**Calculated values: phonon-limited resistivity at 300 K, longitudinal speed of sound and lattice parameter a of crystals of space group P6_3/mmc that contain carbon**

This table covers 9 crystals of space group P6_3/mmc that contain carbon. Their phonon-limited resistivity at 300 K, longitudinal speed of sound and lattice parameter a were obtained from calculations with PBEsol in the unnamed plane-wave code.

| crystal | resistivity from phonons at 300 K (μΩ cm) | longitudinal speed of sound (km/s) | a (Å) |
|---|---|---|---|
| Zr2GaC | 25 | 6.29 | 3.299 |
| Hf2GaC | 17 | 5.06 | 3.254 |
| Zr2HfC | 27 | 5.19 | 3.246 |
| Hf2RuC | 35 | 4.99 | 3.174 |
| TiNb2AlC2 | 21 | 7.88 | 3.080 |
| V2SnC | 24 | 5.92 | 3.077 |
| Ti3GaC2 | 17 | 8.11 | 3.056 |
| Ti3AlC2 | 16 | 8.97 | 3.050 |
| TiAlMo2C2 | 44 | 7.88 | 2.972 |

On the whole, the lattice parameter a falls as the longitudinal speed of sound rises, though the trend admits exceptions. One departure from the trend concerns Zr2GaC and Hf2RuC. The longitudinal speed of sound is 6.29 km/s for Zr2GaC and 4.99 km/s for Hf2RuC, while the lattice parameter a is 3.299 Å and 3.174 Å respectively, so the lattice parameter a of Zr2GaC is larger. Of all entries, the highest longitudinal speed of sound belongs to Ti3AlC2 (8.97 km/s) and the lowest longitudinal speed of sound to Hf2RuC (4.99 km/s). A mean longitudinal speed of sound of 8.21 km/s applies to the 4 crystals that contain titanium, while the rest average 5.49 km/s.